## Table of formation energy, maximum zone-centre phonon frequency without LO shift and bulk modulus for crystals that contain strontium

This file holds formation energy, maximum zone-centre phonon frequency without LO shift and bulk modulus for 8 crystals that contain strontium. The values come from WC calculations run in SIESTA.

| crystal | structure | formation energy (eV/atom) | max. phonon at Γ, no LO shift (cm⁻¹) | bulk modulus (GPa) |
|---|---|---|---|---|
| Sr2AsBr | R-3m | -1.80 | 159.6 | 33 |
| SrCaAsBr | P4/mmm | -1.67 | 177.5 | 42 |
| SrCaPCl | P4/mmm | -1.73 | 252.8 | 44 |
| SrSi2 | CdI2 type | -0.48 | 414.0 | 58 |
| BaSrPb2O6 | Fm-3m | -1.72 | 671.3 | 111 |
| Sr2TiPbO6 | Fm-3m | -2.61 | 803.3 | 153 |
| BaSrHf2O6 | Fm-3m | -3.58 | 849.1 | 176 |
| Sr3ZrTi2O9 | P-3m1 | -3.44 | 851.4 | 178 |

- The order by bulk modulus and the order by maximum zone-centre phonon frequency without LO shift are identical in this table.
- The 4 crystals that contain oxygen have a mean bulk modulus of 154 GPa. The others have a mean of 44 GPa.
- Sr3ZrTi2O9 has the highest bulk modulus in the table, 178 GPa. Sr2AsBr has the lowest bulk modulus, 33 GPa.

Not all of these crystals may be possible to make. Calculations of this kind do not show this. Some exist only on paper.